The table lists 6 films that contain cobalt. For each, it gives the mean nearest-neighbour distance and density of states near the Fermi level. All values were calculated with PBE in VASP 6.6.1.

| crystal | crystal structure | film | mean nearest-neighbour distance (Å) | DOS within 0.2 eV of the Fermi level (states/eV per atom) |
|---|---|---|---|---|
| CoNiSi2(001) | P2_1 | 4.5 Å | 2.2900 | 0.564 |
| CoPdSi2(010) | P2_1/m | 4.9 Å | 2.2686 | 0.569 |
| CoPtSi2(001) | P2_1 | 9.6 Å | 2.3513 | 0.591 |
| TiBeCo2(110) | Heusler | 5.9 Å | 2.3537 | 0.871 |
| AlCo2Cu2(001) | I4/mmm | 14.6 Å | 2.4590 | 1.112 |
| Co2Rh(11-20) | CdI2 type | 3.9 Å | 2.3852 | 1.536 |

There is a trend here. Where the mean nearest-neighbour distance is larger, the density of states near the Fermi level is mostly higher as well. An exception is CoNiSi2(001) compared with CoPdSi2(010). Its mean nearest-neighbour distance is larger: 2.2900 Å versus 2.2686 Å. Its density of states near the Fermi level is lower: 0.564 states/eV per atom versus 0.569 states/eV per atom. AlCo2Cu2(001) has the largest mean nearest-neighbour distance in the table, at 2.4590 Å. CoPdSi2(010) has the smallest, at 2.2686 Å.